For 10 elemental crystals, the table reports the heat capacity at 300 K, maximum zone-centre phonon frequency without LO shift and elastic constant C12, computed at the PBEsol level in VASP.

| crystal | structure | isobaric heat capacity at 300 K (J/(K·mol of atoms)) | max. phonon at Γ, no LO shift (cm⁻¹) | C12 (GPa) |
|---|---|---|---|---|
| Au | hcp | 25.8 | 145.0 | 167 |
| Bi | R-3m | 25.0 | 97.6 | 30 |
| Ti | P6/mmm | 24.2 | 223.5 | 87 |
| Si | diamond | 20.0 | 508.3 | 62 |
| Li | R-3m | 23.4 | 283.3 | 14 |
| C | diamond | 6.3 | 1306.0 | 142 |
| B | R-3m | 10.9 | 1182.7 | 113 |
| Au | P6_3/mmc | 25.8 | 148.3 | 167 |
| Ge | diamond | 23.2 | 285.6 | 44 |
| Sc | hcp | 25.1 | 235.4 | 39 |

Of the crystals listed, C has the highest maximum zone-centre phonon frequency without LO shift (1306.0 cm⁻¹) and Bi the lowest (97.6 cm⁻¹). As a tendency, the maximum zone-centre phonon frequency without LO shift is lower for crystals whose heat capacity at 300 K is higher. One case that departs from this is Au (P6_3/mmc), whose heat capacity at 300 K of 25.8 J/(K·mol of atoms) exceeds the 25.0 J/(K·mol of atoms) of Bi, while its maximum zone-centre phonon frequency without LO shift of 148.3 cm⁻¹ is higher than the 97.6 cm⁻¹ of Bi.